Calculated values of Sommerfeld coefficient, maximum lasting d-shell moment and quasiparticle mass enhancement for 10 crystals of space group Cm are collected in the table. The calculations used PBEsol+DMFT in w2dynamics. The crystal structures were relaxed beforehand with another method, r2SCAN. DMFT describes the paramagnet at 600 K. The column of mean atomic mass follows from the formula alone.

| crystal | Sommerfeld coefficient γ (mJ/(K²·mol of atoms)) | max. lasting moment of a d shell (μB) | mean atomic mass (u) | mass enhancement |
|---|---|---|---|---|
| AlNiAg3 | 3.1 | 0.52 | 81.9 | 2.540 |
| Ti5SeS3 | 2.4 | 0.23 | 46.1 | 1.251 |
| AlNiCu3 | 2.2 | 0.24 | 55.3 | 1.666 |
| Nb3VN5 | 1.3 | 0.59 | 44.4 | 1.549 |
| Nb2V2N5 | 1.3 | 0.40 | 39.7 | 1.391 |
| NbW2CN2 | 0.9 | 0.01 | 83.4 | 1.019 |
| Ta3NbC5 | 0.9 | 0.06 | 77.3 | 1.008 |
| ZrHf4Ti3O4 | 0.8 | 0.10 | 84.4 | 1.116 |
| Ta3NbO5 | 0.7 | 0.06 | 79.5 | 1.028 |
| TiW2CN2 | 0.2 | 0.00 | 75.9 | 1.051 |

As a rule, a larger maximum lasting d-shell moment goes with a larger quasiparticle mass enhancement in this table. Against the trend, the quasiparticle mass enhancement of Ta3NbC5 (1.008) is smaller than that of TiW2CN2 (1.051), even though the maximum lasting d-shell moment of Ta3NbC5 is larger, 0.06 μB against 0.00 μB.